For 6 crystals that contain bromine we have calculated the band gap, volume per atom and density with PBEsol, and the runs were done in Quantum ESPRESSO. The results are tabulated below.

<table>
<tr><th>crystal</th><th>structure</th><th>band gap (eV)</th><th>volume per atom (Å³)</th><th>density (g/cm³)</th></tr>
<tr><td>Cs3LiIBrCl2</td><td>P4/mmm</td><td>3.4</td><td>42.6</td><td>3.328</td></tr>
<tr><td>Cs2SnBr6</td><td>Fm-3m</td><td>1.2</td><td>35.0</td><td>4.552</td></tr>
<tr><td>Cu2AgBr3</td><td>I-4m2</td><td>0.3</td><td>23.8</td><td>5.517</td></tr>
<tr><td>CsSrBr3</td><td>Pnma</td><td>4.6</td><td>39.4</td><td>3.878</td></tr>
<tr><td>In2PBr</td><td>Ima2</td><td>0.0</td><td>26.6</td><td>5.321</td></tr>
<tr><td>RbCuAgBr4</td><td>P4/nmm</td><td>0.0</td><td>34.0</td><td>4.020</td></tr>
</table>

Density runs from 3.328 g/cm³ for Cs3LiIBrCl2 up to 5.517 g/cm³ for Cu2AgBr3. There is a general tendency in the table for a larger volume per atom to go with a lower density, although it does not hold for every pair.

Cs2SnBr6 goes against this: its volume per atom is larger than that of RbCuAgBr4 (35.0 Å³ against 34.0 Å³), yet its density is higher (4.552 g/cm³ against 4.020 g/cm³). Cs2SnBr6 is denser than RbCuAgBr4 despite its larger volume per atom, because its atoms are heavier on average (96.0 u against 82.4 u).